## Substitution energy and gap between filled and empty levels of cadmium-doped crystals

Listed below are substitution energy and gap between filled and empty levels of 10 cadmium-doped crystals. Every value was calculated with r2SCAN using VASP 6.6.1.

| crystal | crystal structure | defect | substitution energy (eV) | gap between filled and empty levels (eV) |
|---|---|---|---|---|
| ScN | rock salt | Cd-doped, cell of 54 atoms | 6.604 | 0.000 |
| InAlN2 | P3m1 | Cd-doped, cell of 36 atoms | 4.817 | 0.000 |
| Al3Ga4As7 | R3m | Cd-doped, cell of 42 atoms | 1.655 | 0.000 |
| Ga2InP3 | P3m1 | Cd-doped, cell of 24 atoms | 1.474 | 0.000 |
| YCuO2 | R-3m | Cd-doped, cell of 28 atoms | 1.118 | 0.071 |
| InHgAsSe | R3m | Cd-doped, cell of 28 atoms | 1.042 | 0.000 |
| ZnMoO4 | – | Cd-doped, sheet, cell of 36 atoms | 0.737 | 3.313 |
| Cu2ZnSnS4 | I-42m | Cd-doped, cell of 32 atoms | 0.472 | 0.341 |
| Zn2SeS | P-4m2 | Cd-doped, cell of 32 atoms | 0.428 | 2.089 |
| ZnSnAs2 | I-42d | Cd-doped, cell of 32 atoms | 0.366 | 0.251 |

A mean gap between filled and empty levels of 1.498 eV belongs to the 4 crystals that contain zinc. For the remaining crystals it is 0.012 eV. The substitution energy and the gap between filled and empty levels tend to move in opposite directions: a crystal whose substitution energy is higher usually has a smaller gap between filled and empty levels. Compare Cd-doped ZnMoO4 with Cd-doped ZnSnAs2: Cd-doped ZnMoO4 has the higher substitution energy, 0.737 eV against 0.366 eV, and still its gap between filled and empty levels (3.313 eV) is larger than that of Cd-doped ZnSnAs2 (0.251 eV).

Here every defect is neutral, and atoms are taken from or added to the pure elements.